## Films with (001) faces: computed minimum direct gap and electron affinity

For 9 films with (001) faces we compute the minimum direct gap and electron affinity with HSE06 in VASP. The table gives the values. A relaxation with PBEsol precedes these calculations and fixes the structures.

```
crystal         crystal structure                     film  minimum direct gap (eV)  electron affinity (eV)
CaMgSi(001)                  Pnma                    4.1 Å                    0.761                   2.033
PbTe(001)                       –  10 Å, Pb at the surface                    1.224                   3.522
PbS(001)                rock salt                   14.8 Å                    1.239                   3.361
RbHfAgTe3(001)             P2_1/m                   10.0 Å                    1.483                   3.984
InS(001)                     Pnnm                    3.9 Å                    2.321                   3.729
CaTe(001)               rock salt                   18.9 Å                    2.411                   2.663
YbH2(001)                    Pnma                    9.8 Å                    3.826                   1.262
Rb2CaH3F(001)                   –   15 Å, F at the surface                    4.101                   0.715
TiGe2O6(001)                 C2/c                    5.2 Å                    4.603                   4.208
```

Comparing the minimum direct gap with the electron affinity, we see no consistent pattern. Among the crystals, TiGe2O6(001) reaches the largest minimum direct gap with 4.603 eV, while CaMgSi(001) shows the smallest minimum direct gap with 0.761 eV.